**Computed minimum optical phonon frequency, lattice parameter c and maximum zone-centre phonon frequency without LO shift for a set of crystals with the hcp structure**

The following table gives 6 crystals with the hcp structure together with their minimum optical phonon frequency, lattice parameter c and maximum zone-centre phonon frequency without LO shift, as obtained from PBE calculations run in SIESTA 5.4.2.

```
crystal,min. optical phonon at Γ (cm⁻¹),c (Å),"max. phonon at Γ, no LO shift (cm⁻¹)"
Os,158,4.36,219
Rh,148,4.40,245
Pd,76,4.60,212
Ag,66,4.83,165
Sc,131,5.16,230
Lu,71,5.46,125
```

Lu stands out with the largest lattice parameter c in the table (5.46 Å), while the smallest lattice parameter c belongs to Os (4.36 Å). A higher minimum optical phonon frequency and a smaller lattice parameter c tend to go together in these crystals, even if not every crystal fits the pattern. Look at Sc and Pd to see that the rule is not strict: Sc has a higher minimum optical phonon frequency (131 cm⁻¹ against 76 cm⁻¹), but a larger lattice parameter c (5.16 Å against 4.60 Å).